### Crystals of space group P-6m2 that contain sulfur: calculated densities of states near the Fermi level

The table below lists the densities of states near the Fermi level of 6 crystals of space group P-6m2 that contain sulfur, calculated with PBEsol in SIESTA. These calculations were performed on structures relaxed earlier with PBE. The values of the mean atomic mass derive from the formula of each crystal, not from the calculations.

| crystal | mean atomic mass (u) | DOS within 0.2 eV of the Fermi level (states/eV per atom) |
|---|---|---|
| TiMoCS | 46.97 | 0.458 |
| Ti2SeS | 51.69 | 0.599 |
| Ni2SeS | 57.10 | 0.666 |
| Na2ZrWS4 | 56.16 | 0.721 |
| V2SeS | 53.23 | 0.721 |
| Nb2SeS | 74.21 | 0.744 |

In general, a higher mean atomic mass is accompanied by a higher density of states near the Fermi level. Not all crystals follow this pattern. The mean atomic mass is higher for Ni2SeS (57.10 u) than for V2SeS (53.23 u), whereas the density of states near the Fermi level of Ni2SeS (0.666 states/eV per atom) is lower than that of V2SeS (0.721 states/eV per atom).